# Table of volume per atom and maximum atomic spin moment for crystals of four elements

For 12 crystals of four elements we computed the volume per atom and maximum atomic spin moment with PBEsol in VASP 6.6.1, and the results are collected in the table. The mean atomic mass in the table is not a result of the calculations but follows directly from the formula.

```
crystal,volume per atom (Å³),mean atomic mass (u),max. spin moment of an atom (μB)
MnNiPdGe (F-43m),13.11,73.2,3.57
Y2MnIrPb2 (P-4m2),22.79,139.9,3.45
MnFe2Ni2Pd (Cm),11.87,65.1,3.28
CrW2CO2 (Amm2),10.14,77.3,2.81
KNa2CrF6 (Fm-3m),15.99,25.1,2.79
Fe4Co2NiPt (Cmmm),11.51,74.4,2.60
Ta2CrWN4 (Pmm2),9.98,81.7,1.58
CoAgPdSn (Pm),15.42,98.0,1.33
Ba2SrRuSe6 (R-3),27.86,93.7,1.10
TiInCo2N (P4/mmm),12.09,58.9,0.98
NbV2RuO8 (Cm),11.96,35.3,0.71
PtRuSiGe (P4mm),14.36,99.2,0.39
```

Among these crystals, PtRuSiGe has the smallest maximum atomic spin moment, 0.39 μB, while MnNiPdGe has the largest maximum atomic spin moment, 3.57 μB. In this table the maximum atomic spin moment and the volume per atom show no clear relation to each other. Averaged over the 3 crystals that contain manganese, the maximum atomic spin moment is 3.43 μB. For the remaining crystals the average is 1.59 μB.